**Calculated values of maximum zone-centre phonon frequency without LO shift and band gap for crystals of four elements**

For 10 crystals of four elements, the maximum zone-centre phonon frequency without LO shift and band gap were calculated with SOGGA, using VASP. The results are collected in the following table.

\begin{tabular}{lrrr}
\hline
crystal & structure & max. phonon at Γ, no LO shift (cm⁻¹) & band gap (eV) \\
\hline
ZnCu2GeSe4 & I-42m & 265 & 0.00 \\
Mg2AlCuSe4 & I-42m & 347 & 1.38 \\
MgZn2SeS2 & I-4m2 & 366 & 1.95 \\
YSc2InN4 & P4/mmm & 521 & 0.39 \\
Zn2BeSeS2 & I-4m2 & 547 & 2.35 \\
Ga2SbAsN2 & P3m1 & 572 & 0.00 \\
Ga2InAsN2 & P3m1 & 603 & 0.00 \\
In4SeC2S & I-4 & 622 & 0.51 \\
AlGa2AsN2 & P3m1 & 640 & 0.00 \\
Al4SeC2S & I-4 & 764 & 1.25 \\
\hline
\end{tabular}

Between the band gap and the maximum zone-centre phonon frequency without LO shift, no clear relation could be made out for these crystals. Among the crystals of the table, Al4SeC2S had the highest maximum zone-centre phonon frequency without LO shift, at 764 cm⁻¹, and ZnCu2GeSe4 the lowest, at 265 cm⁻¹. The 3 crystals that contain zinc had a mean maximum zone-centre phonon frequency without LO shift of 393 cm⁻¹, the others one of 581 cm⁻¹.